### Minimum optical phonon frequency, elastic constant C11 and elastic constant C33 of crystals that contain nitrogen

Here are 13 crystals that contain nitrogen, and for each one we've got the minimum optical phonon frequency, elastic constant C11 and elastic constant C33, computed with PET-OMAD-S using UPET.

```
crystal            min. optical phonon at Γ (cm⁻¹)  C11 (GPa)  C33 (GPa)
ZrW2MoN4 (P3m1)                             103.39      527.4     672.51
Nb3Ru2N5 (R-3m)                              68.51      502.6     324.64
NbVCN (P3m1)                                228.21      501.9     687.81
Ta2WN3 (P-6)                                151.91      493.1     638.52
HfTi5CN5 (P3m1)                              97.03      465.6     428.65
Hf2TiNb3N6 (P3m1)                            75.57      461.4     415.60
TiTaCN (P3m1)                               162.42      459.1     583.02
Zr2Nb3N5 (R-3m)                             103.61      420.1     358.06
ZrNb2Si2N5 (R3m)                             16.89      395.8     372.57
B4AsPN2 (P-42m)                             273.57      369.3     418.55
Ga2In3N5 (R3m)                               54.77      237.5     289.32
V6SbN2 (P312)                              -116.16      209.4     301.98
In3P2N (I-4m2)                               56.45      143.3     105.32
```

Roughly speaking, crystals with a higher minimum optical phonon frequency tend to have a higher elastic constant C33 too. One exception is B4AsPN2 against ZrW2MoN4: B4AsPN2 has the higher minimum optical phonon frequency (273.57 cm⁻¹ versus 103.39 cm⁻¹), but its elastic constant C33 is lower, 418.55 GPa versus 672.51 GPa. Nb3Ru2N5 and ZrNb2Si2N5 don't follow it either: Nb3Ru2N5 has the higher minimum optical phonon frequency, 68.51 cm⁻¹ to 16.89 cm⁻¹ for ZrNb2Si2N5, but an elastic constant C33 of 324.64 GPa, which is lower than the 372.57 GPa of ZrNb2Si2N5.

So the negative numbers in the table aren't real negative frequencies. They mark imaginary ones, which means this form of the structure isn't stable. Calculations like these don't tell us whether all of these crystals can actually be made. Some of them exist only on paper.